**Data set: electron affinity, ionisation energy and minimum direct gap of films with (001) faces that contain oxygen**

The table below gives calculated electron affinity, ionisation energy and minimum direct gap for 7 films with (001) faces that contain oxygen, obtained with PBE+D3(BJ) as implemented in CP2K. The calculations use structures previously relaxed with a different method, PBEsol.

| crystal | crystal structure | film | electron affinity (eV) | ionisation energy (eV) | minimum direct gap (eV) |
|---|---|---|---|---|---|
| Mg3Zn2O5(001) | Immm | 7.5 Å | 3.10 | 4.06 | 0.954 |
| GeSnO4(001) | P-42_1m | 6.1 Å | 6.43 | 7.81 | 1.406 |
| Ge2SnO6(001) | C2/c | 8.0 Å | 6.07 | 7.05 | 0.998 |
| KSbO2(001) | C2/c | 9.2 Å | 2.44 | 4.39 | 2.001 |
| LuGaO3(001) | C2/m | 6.0 Å | 4.39 | 6.42 | 2.023 |
| Al2O3(001) | C2/m | 10.9 Å | 3.96 | 6.78 | 2.816 |
| SiGeO4(001) | P2_1 | 7.0 Å | 5.08 | 8.02 | 2.950 |

As a rule, though not without exception, a higher ionisation energy is accompanied by a larger electron affinity in this set. One counter-example is KSbO2(001), whose ionisation energy of 4.39 eV is higher than the 4.06 eV of Mg3Zn2O5(001). Even so, its electron affinity is smaller, at 2.44 eV compared with 3.10 eV. SiGeO4(001) has the highest ionisation energy of all entries, at 8.02 eV. At the other end is Mg3Zn2O5(001), with 4.06 eV.